# Crystals of space group Cm: computed volume per atom, Young's modulus and bulk modulus

This entry collects volume per atom, Young's modulus and bulk modulus of 6 crystals of space group Cm, each obtained with LDA in CP2K 2026.2.

```
crystal    volume per atom (Å³)  Young's modulus (GPa)  bulk modulus (GPa)
Ga3InAsN3                 14.64                  154.1              130.28
TiMoS4                    16.87                   93.8               67.67
SiGe4Sn5                  26.77                   93.3               57.44
Sc2GaInS6                 20.36                   70.3               57.01
ZnInCuSe3                 23.03                   69.9               68.73
Sn3Se4S2                  23.59                   55.8               38.61
```

As a rule, though not strictly, the Young's modulus falls as the volume per atom rises in this table. Compare SiGe4Sn5 with ZnInCuSe3: the volume per atom is 26.77 Å³ against 23.03 Å³, while the Young's modulus is 93.3 GPa against 69.9 GPa, so the Young's modulus of SiGe4Sn5 is higher despite its larger volume per atom. The volume per atom ranges from 14.64 Å³ for Ga3InAsN3 to 26.77 Å³ for SiGe4Sn5.